Density and lattice parameter a of crystals with the rock-salt structure

In the following table, 13 crystals with the rock-salt structure are compared by their density and lattice parameter a. These values come from calculations with PBE in VASP. The mean atomic mass is included for comparison. It is found from the formula rather than from the calculations.

| crystal | mean atomic mass (u) | density (g/cm³) | a (Å) |
|---|---|---|---|
| KC | 25.55 | 1.6 | 5.99 |
| KNa | 31.04 | 0.9 | 7.81 |
| WSn | 151.28 | 11.8 | 5.54 |
| PtSe | 137.03 | 12.4 | 5.28 |
| BeAu | 102.99 | 12.0 | 4.85 |
| TaTe | 154.27 | 11.1 | 5.69 |
| KLu | 107.03 | 3.9 | 7.13 |
| NaPr | 81.95 | 3.7 | 6.66 |
| HfF | 98.74 | 11.2 | 4.90 |
| PtGe | 133.86 | 12.6 | 5.21 |
| RuBi | 155.02 | 12.0 | 5.55 |
| ScSi | 36.52 | 3.0 | 5.46 |
| LaAu | 167.94 | 9.1 | 6.25 |

Of the crystals in the table, KNa has the largest lattice parameter a, at 7.81 Å, and BeAu has the smallest lattice parameter a, at 4.85 Å. When the crystals are compared, those with a larger lattice parameter a usually show a lower density, though there may be exceptions.

TaTe departs from this tendency: its lattice parameter a is larger than that of ScSi (5.69 Å against 5.46 Å), yet its density is higher (11.1 g/cm³ against 3.0 g/cm³). The same kind of deviation appears for KLu and KC. The lattice parameter a of KLu is larger (7.13 Å against 5.99 Å), while its density, 3.9 g/cm³, is higher than the value of 1.6 g/cm³ for KC. Taking only the 3 crystals that contain potassium, the mean lattice parameter a comes out as 6.98 Å, compared with 5.54 Å for the remaining ones.